Calculated band gaps of crystals that contain iodine

The band gaps of 13 crystals that contain iodine were computed with PBEsol+D3(BJ) in GPAW. The table collects the results. The structures used here had been relaxed with r2SCAN. The mean atomic mass needs no calculation. It follows from the formula.

\begin{tabular}{lrr}
\hline
crystal & mean atomic mass (u) & band gap (eV) \\
\hline
Cs2AuPI6 (P4/mmm) & 125.52 & 0.00 \\
Ca2SnPI3 (P4/mmm) & 87.22 & 0.00 \\
Rb2SnI6 (P2\_1/c) & 116.78 & 0.69 \\
Cd2Bi2S4IBr (Cm) & 97.78 & 1.61 \\
RbKSnI6 (Pc) & 111.63 & 0.80 \\
RbAuI3 (C2/m) & 132.63 & 0.72 \\
KGeI3 (cubic perovskite) & 98.49 & 0.36 \\
CsBaI3 (Pnma) & 130.19 & 3.69 \\
CaI2 (Pnnm) & 97.96 & 3.45 \\
KIF4 (I4/mcm) & 40.33 & 2.95 \\
Ag2HgI4 (P-42m) & 131.99 & 1.08 \\
NaIO4 (I4\_1/a) & 35.65 & 2.24 \\
Cu2HgI4 (P-42m) & 119.33 & 0.37 \\
\hline
\end{tabular}

The mean atomic mass shows no clear trend with the band gap.

Measured band gaps are usually larger than those calculated with PBEsol+D3(BJ).